Listed here are the bulk moduli of 8 crystals of space group P-6m2, as obtained from PBEsol calculations run in the unnamed code. Unlike the other columns, the mean atomic mass is taken from the formula, not from the calculations.

```json
[
  {"crystal": "CrN", "mean atomic mass (u)": 33.0, "bulk modulus (GPa)": 387},
  {"crystal": "VN", "mean atomic mass (u)": 32.5, "bulk modulus (GPa)": 361},
  {"crystal": "NbN", "mean atomic mass (u)": 53.5, "bulk modulus (GPa)": 337},
  {"crystal": "TaP", "mean atomic mass (u)": 106.0, "bulk modulus (GPa)": 210},
  {"crystal": "Cu3Ge", "mean atomic mass (u)": 65.8, "bulk modulus (GPa)": 132},
  {"crystal": "Ti3Al", "mean atomic mass (u)": 42.6, "bulk modulus (GPa)": 116},
  {"crystal": "AgZn", "mean atomic mass (u)": 86.6, "bulk modulus (GPa)": 109},
  {"crystal": "In2Bi", "mean atomic mass (u)": 146.2, "bulk modulus (GPa)": 46}
]
```

Crystals with a higher bulk modulus mostly have a lower mean atomic mass. The tendency does not hold for TaP and Ti3Al. With 210 GPa against 116 GPa, TaP has the higher bulk modulus, but with 106.0 u against 42.6 u, its mean atomic mass is higher.